# Density and formation energy computed for crystals that contain niobium

Calculations with PBEsol in the unnamed code were carried out for 8 crystals that contain niobium, and the resulting density and formation energy are tabulated below.

| crystal | structure | density (g/cm³) | formation energy (eV/atom) |
|---|---|---|---|
| Ta8Nb2B5 | C2/m | 13.1 | -0.3651 |
| NbPd | P4/nmm | 10.2 | -0.2912 |
| LuNbC2 | R-3m | 9.9 | -0.6164 |
| Nb3Sn | Pm-3n | 9.1 | -0.2218 |
| NbMo3N4 | P-6m2 | 9.1 | -0.7682 |
| TaNbW2Si8 | P-1 | 8.6 | -0.5002 |
| ZrNb3B8 | P6/mmm | 6.8 | -0.8609 |
| Sc2NbPbO6 | R32 | 6.4 | -2.5310 |

The formation energy ranges from -2.5310 eV/atom for Sc2NbPbO6 to -0.2218 eV/atom for Nb3Sn. A tendency is seen for the density to be higher in crystals whose formation energy is higher. An exception is Nb3Sn: its formation energy is higher than that of Ta8Nb2B5 (-0.2218 eV/atom against -0.3651 eV/atom), yet its density is lower (9.1 g/cm³ against 13.1 g/cm³).